Table of bulk modulus and volume per atom for crystals of space group Cmmm that contain oxygen

Using MACE-MPA-0 as implemented in MACE 0.3.16, the bulk modulus and volume per atom were computed for 14 crystals of space group Cmmm that contain oxygen. The table summarizes these values.

\begin{tabular}{lrr}
\hline
crystal & bulk modulus (GPa) & volume per atom (Å³) \\
\hline
V3PbO8 & 190 & 11.275 \\
Ba2YNi4O8 & 106 & 13.939 \\
RhIr3O8 & 240 & 11.061 \\
TaNb3O8 & 239 & 12.199 \\
TiNb3O8 & 229 & 11.853 \\
Y2ScTaO7 & 152 & 13.402 \\
Sr3HfTa2O9 & 168 & 13.659 \\
ScNbO4 & 173 & 12.304 \\
Ta2NbRuO8 & 209 & 11.828 \\
SrLiNb2O6 & 154 & 12.821 \\
Ba2Cu3O5 & 90 & 15.535 \\
GeSn3O8 & 182 & 11.812 \\
Ba2SrHf2TiO9 & 163 & 14.029 \\
Ca8Bi4SO & 39 & 29.665 \\
\hline
\end{tabular}

In this set, Ca8Bi4SO stands at the top in volume per atom, with 29.665 Å³, and RhIr3O8 at the bottom, with 11.061 Å³. Crystals with a larger volume per atom tend to have a lower bulk modulus, although the relation is not strict.

A case that does not fit is that of TaNb3O8 and V3PbO8. The volume per atom is 12.199 Å³ for TaNb3O8 and 11.275 Å³ for V3PbO8, and the bulk modulus is 239 GPa and 190 GPa, so the crystal with the larger volume per atom here has the higher bulk modulus. TiNb3O8 and GeSn3O8 also do not follow the tendency. Of the two, TiNb3O8 has the larger volume per atom, 11.853 Å³ against 11.812 Å³. Its bulk modulus, however, is higher, at 229 GPa against 182 GPa for GeSn3O8. Calculations of this kind do not show whether all of these crystals can be made, and some of them exist only on paper.